### Sheets that contain sulfur and their calculated minimum direct gap and ionisation energy

Calculations with PBE in GPAW supply the minimum direct gap and ionisation energy of 17 sheets that contain sulfur, and these values make up the table below.

<table>
<tr><th>crystal</th><th>minimum direct gap (eV)</th><th>ionisation energy (eV)</th></tr>
<tr><td>ReMoS4</td><td>0.6</td><td>4.7</td></tr>
<tr><td>NbIrS4</td><td>0.4</td><td>5.1</td></tr>
<tr><td>S3Br</td><td>0.2</td><td>5.3</td></tr>
<tr><td>Ge2Sb2S5</td><td>0.8</td><td>5.6</td></tr>
<tr><td>CuInS2</td><td>1.1</td><td>5.7</td></tr>
<tr><td>GeSeS</td><td>0.7</td><td>5.8</td></tr>
<tr><td>BiSb5S9</td><td>0.8</td><td>5.9</td></tr>
<tr><td>P2SeS2</td><td>2.3</td><td>5.9</td></tr>
<tr><td>Bi2TeSeS</td><td>1.2</td><td>5.9</td></tr>
<tr><td>BiPS3</td><td>0.8</td><td>5.9</td></tr>
<tr><td>Bi2Se2S</td><td>1.2</td><td>6.0</td></tr>
<tr><td>ZnS</td><td>2.5</td><td>6.1</td></tr>
<tr><td>Hf3SeS5</td><td>1.2</td><td>6.1</td></tr>
<tr><td>BiAsS3</td><td>1.2</td><td>6.2</td></tr>
<tr><td>PtSn2S6</td><td>1.9</td><td>6.4</td></tr>
<tr><td>In2S3</td><td>1.2</td><td>6.9</td></tr>
<tr><td>Y2S3</td><td>2.9</td><td>7.1</td></tr>
</table>

A larger minimum direct gap is generally accompanied by a higher ionisation energy in this table. Consider, as a counterexample, P2SeS2 and Hf3SeS5. The minimum direct gap is 2.3 eV for P2SeS2 and 1.2 eV for Hf3SeS5, whereas the ionisation energy is 5.9 eV and 6.1 eV, so the ionisation energy of P2SeS2 is lower despite its larger minimum direct gap. The highest ionisation energy in the table belongs to Y2S3 (7.1 eV), the lowest to ReMoS4 (4.7 eV).